## Computed density, lattice parameter a and band gap of crystals of space group C2 that contain tellurium

Using the unnamed code with PBE, I obtained density, lattice parameter a and band gap for 8 crystals of space group C2 that contain tellurium. These are listed in the table. Unlike the other values, the mean atomic mass follows from the formula alone.

```
crystal       density (g/cm³)  mean atomic mass (u)   a (Å)  band gap (eV)
ZnHg2Te3                 7.38                   142   7.503          0.643
CdHg2Te3                 7.25                   149   7.904          0.798
GaAuGeTe2Se2             6.15                   107   8.315          0.307
AlInHgTe2Se2             5.60                   108   8.522          0.817
Pb4Te2SeS                7.63                   149   8.953          0.597
CsVAs2Te7                4.31                   112  10.774          0.000
CsMnAs2Te7               4.56                   112  10.910          0.000
CsNiAs2Te7               5.16                   112  11.030          0.000
```

The largest value of lattice parameter a in this set, 11.030 Å, is that of CsNiAs2Te7. The smallest, 7.503 Å, is that of ZnHg2Te3. On the whole, a larger lattice parameter a goes with a smaller band gap in this table. AlInHgTe2Se2 and ZnHg2Te3 are an exception. AlInHgTe2Se2 has the larger lattice parameter a (8.522 Å against 7.503 Å). Yet its band gap is larger, at 0.817 eV against 0.643 eV. I separated the 3 crystals that contain caesium from the rest. Their mean lattice parameter a is 10.905 Å, that of the rest 8.239 Å. Volumes from PBE usually come out slightly larger than measured, which makes the densities slightly too low.